Results: band gaps of crystals that contain tellurium

This section reports the band gaps of 11 crystals that contain tellurium. The values were calculated with PySCF, using WC. The geometries were taken from an earlier relaxation with PBE. No calculation is involved in the mean atomic mass, which is determined by the formula. It cannot be concluded from these calculations that all of the crystals can be prepared, and some of them exist only on paper.

<table>
<tr><th>crystal</th><th>mean atomic mass (u)</th><th>band gap (eV)</th></tr>
<tr><td>PbTe (rock salt)</td><td>167</td><td>0.727</td></tr>
<tr><td>Hg2TeSe (P3m1)</td><td>152</td><td>0.000</td></tr>
<tr><td>Pb3TeSe2 (C2/m)</td><td>151</td><td>0.438</td></tr>
<tr><td>HoTe (rock salt)</td><td>146</td><td>0.000</td></tr>
<tr><td>HgSn2Te2Se (P-3m1)</td><td>129</td><td>0.000</td></tr>
<tr><td>Ba4TeSe3 (Pm-3m)</td><td>114</td><td>1.817</td></tr>
<tr><td>GeSn4Te4Se (R3m)</td><td>114</td><td>0.339</td></tr>
<tr><td>Ba2Sr2TeSe3 (P4/mmm)</td><td>102</td><td>1.990</td></tr>
<tr><td>Ge4SnTe4S (Cm)</td><td>95</td><td>0.361</td></tr>
<tr><td>AlCuTe2 (R-3m)</td><td>86</td><td>0.000</td></tr>
<tr><td>MoTeBr2N2 (P-6m2)</td><td>69</td><td>0.000</td></tr>
</table>

No tendency linking the mean atomic mass to the band gap could be identified from these data.